The table covers 19 crystals of two elements. Their band gaps were obtained from calculations with LDA in Elk. All calculations start from structures previously relaxed with rVV10. No calculation is involved in the mean atomic mass. It is fixed by the formula.

```
crystal	structure	mean atomic mass (u)	band gap (eV)
CrS2	P-3m1	39	0.00
ZnO	P4/nmm	41	0.00
GeO	P4/nmm	44	0.98
MoS2	R3m	53	0.81
CdO	P4/nmm	64	0.00
SnO	P4/nmm	67	0.40
SnO	Pmn2_1	67	1.41
CrSe2	P-3m1	70	0.00
SnS	Pnma	75	0.89
SnS	NiAs type	75	0.00
SnS	rock salt	75	0.00
WS2	R3m	83	0.95
NbSe2	P-3m1	84	0.00
MoSe2	R3m	85	0.80
MoSe2	P6_3/mmc	85	0.79
GeTe	rock salt	100	0.56
GeTe	R3m	100	0.60
MoTe2	R3m	117	0.72
WTe2	Pa-3	146	0.00
```

The mean atomic mass does not follow the band gap in any clear way. Within one group, the band gap falls with each heavier member of the series MoS2 0.81 eV, MoSe2 (R3m) 0.80 eV, MoTe2 0.72 eV.